Calculated longitudinal speed of sound, transverse speed of sound and density of crystals that contain tin

The following table gives the longitudinal speed of sound, transverse speed of sound and density for 7 crystals that contain tin. Every entry is the result of an LDA calculation performed with VASP 6.6.1.

```
crystal,structure,longitudinal speed of sound (km/s),transverse speed of sound (km/s),density (g/cm³)
Cs2SnPbI6,Pmc2_1,2.31,1.227,5.51
SiSnC2,P-4m2,7.92,4.753,5.59
SiSn,NiAs type,4.33,2.106,5.60
GeSn,wurtzite,4.22,2.421,5.73
Sn3PbS4,Pm-3m,4.31,2.369,6.09
GeSn,rock salt,3.76,1.773,7.02
YSn3,Cu3Au type,3.65,1.736,7.58
```

I have looked for a pattern linking longitudinal speed of sound and density in these data and found none that is clear. The highest density in the table belongs to YSn3 and the lowest to Cs2SnPbI6.